### Computed values of band gap and surface energy for films with (110) faces

The table below lists the band gap and surface energy of 12 films with (110) faces. All values were calculated with LDA using CP2K.

```
crystal        crystal structure    film  band gap (eV)  surface energy (J/m²)
YAl(110)               CsCl type  12.6 Å            0.0                    1.4
CoNiSi4(110)            I4_1/amd   7.6 Å            0.0                    1.9
InBi(110)            zinc blende   7.1 Å            0.0                    0.4
ScNi2Sb(110)             Heusler   8.7 Å            0.0                    1.4
Mn2As2O7(110)               C2/m  10.4 Å            0.7                    0.6
GaP(110)             zinc blende  15.6 Å            1.0                    1.0
AlSb(110)                   Cmcm   4.2 Å            0.0                    0.4
PbS(110)               rock salt  10.4 Å            0.0                    0.7
MgSc(110)              CsCl type  10.1 Å            0.0                    1.1
AlN(110)             zinc blende   9.3 Å            2.8                    2.6
CdGeAs2(110)               I-42d   4.2 Å            1.0                    0.6
CoSi2(110)              fluorite   5.6 Å            0.0                    2.1
```

Within this set of crystals, the band gap shows no evident dependence on the surface energy.